Here we turn to 15 films with (11-20) faces, whose minimum direct gap and electron affinity were calculated with HSE06@PBE. All calculations were made in GPAW, and the table below sets out the results. All crystal structures were first relaxed with a different method, namely PBE, and then used in these calculations.

| crystal | crystal structure | film | minimum direct gap (eV) | electron affinity (eV) |
|---|---|---|---|---|
| Li3LaSeC(11-20) | P3m1 | 6.1 Å | 1.687 | 1.93 |
| LiNbO3(11-20) | R3c | 10.4 Å | 5.038 | 2.80 |
| MgZn2SeS2(11-20) | P3m1 | 4.0 Å | 3.793 | 3.10 |
| ZnSe(11-20) | wurtzite | 4.0 Å | 3.654 | 3.11 |
| CaGaGeH(11-20) | P3m1 | 4.2 Å | 1.702 | 3.18 |
| ZnCdTe2(11-20) | P3m1 | 6.7 Å | 2.582 | 3.36 |
| LiNbS2(11-20) | P6_3/mmc | 6.7 Å | 0.643 | 3.48 |
| MgZnO2(11-20) | P3m1 | 9.9 Å | 3.751 | 3.51 |
| GaBPN(11-20) | R3m | 6.4 Å | 2.120 | 3.67 |
| Cd3SeS2(11-20) | P3m1 | 4.3 Å | 2.866 | 3.69 |
| Al2GaSb3(11-20) | P3m1 | 8.8 Å | 1.689 | 3.78 |
| Al2InN3(11-20) | P3m1 | 9.8 Å | 2.157 | 3.87 |
| GaAlP2(11-20) | R3m | 7.8 Å | 2.504 | 3.95 |
| CdS(11-20) | – | 8 Å, S at the surface | 2.687 | 4.11 |
| CsBiF6(11-20) | R-3 | 4.1 Å | 5.347 | 5.92 |

The electron affinity spans a range from 1.93 eV for Li3LaSeC(11-20) up to 5.92 eV for CsBiF6(11-20). Between the electron affinity and the minimum direct gap no clear relation can be seen in this table. Among the 3 crystals that contain lithium, the mean electron affinity is 2.74 eV. The remaining crystals have a mean of 3.77 eV. LiNbS2(11-20) and MgZnO2(11-20) have nearly the same electron affinity, 3.48 eV and 3.51 eV, but clearly different minimum direct gap: 0.643 eV for LiNbS2(11-20) and 3.751 eV for MgZnO2(11-20).